Computed values of elastic constant C12, elastic constant C11, longitudinal speed of sound and effective hole mass for crystals of space group I4mm

In the table I have put together the elastic constant C12, elastic constant C11, longitudinal speed of sound and effective hole mass of 7 crystals of space group I4mm. I calculated every value myself in the unnamed plane-wave code at the PBEsol level. Not all of these crystals are necessarily possible to make, and calculations like mine cannot show which are. Some exist only on paper.

| crystal | C12 (GPa) | C11 (GPa) | longitudinal speed of sound (km/s) | hole mass (mₑ) |
|---|---|---|---|---|
| BaSr2CaSb2O | 23 | 82.92 | 3.8 | 0.2 |
| BaSr3Sb2O | 25 | 84.50 | 3.9 | 0.2 |
| BaCa3Sb2O | 30 | 91.65 | 4.1 | 0.2 |
| Sr2Ca2BiSbO | 31 | 94.57 | 4.2 | 0.2 |
| BaSrCa2Sb2O | 33 | 90.44 | 4.2 | 0.2 |
| LaBiTeO2 | 52 | 151.71 | 3.8 | 0.5 |
| YScInN3 | 75 | 345.09 | 7.2 | 0.4 |

At the top of the range for elastic constant C11 is YScInN3 with 345.09 GPa, and at the bottom is BaSr2CaSb2O with 82.92 GPa. In general I found that a higher elastic constant C12 goes together with a higher elastic constant C11, but not in every case.

I noticed at least one case that does not fit. With 33 GPa, the elastic constant C12 of BaSrCa2Sb2O is higher than the 30 GPa of BaCa3Sb2O, but the elastic constant C11 of BaSrCa2Sb2O is lower, at 90.44 GPa against 91.65 GPa. For the 4 crystals that contain barium, I got a mean elastic constant C11 of 87.38 GPa, compared with 197.12 GPa for all other crystals in the table.